The table lists the volume per atom, minimum direct gap and density of 6 crystals that contain lead, all calculated with PBEsol in GPAW 26.7.0.

| crystal | volume per atom (Å³) | minimum direct gap (eV) | density (g/cm³) |
|---|---|---|---|
| CsRbPb2F6 (P4/mmm) | 21.881 | 2.6 | 5.667 |
| Sc2SnPbO6 (Pmm2) | 15.674 | 1.3 | 5.423 |
| Zn2PbSeS2 (I-4m2) | 24.612 | 1.3 | 5.409 |
| Pb6Te3Se2S (P3m1) | 38.921 | 0.9 | 6.457 |
| Pb5Te2Se3 (C2/m) | 30.155 | 0.3 | 8.415 |
| Pb3TeSe2 (P2_1/m) | 29.826 | 0.3 | 8.417 |

On the whole, the volume per atom falls as the minimum direct gap rises: where the minimum direct gap is larger, the volume per atom is mostly smaller. Pb6Te3Se2S and Pb3TeSe2 run against this trend: Pb6Te3Se2S has the larger minimum direct gap (0.9 eV against 0.3 eV), yet its volume per atom is larger, 38.921 Å³ against 29.826 Å³. Averaged over the 3 crystals that contain tellurium, the volume per atom comes to 32.967 Å³, compared with 20.722 Å³ for the rest. Pb6Te3Se2S has the largest volume per atom in the table, 38.921 Å³, and Sc2SnPbO6 the smallest, 15.674 Å³.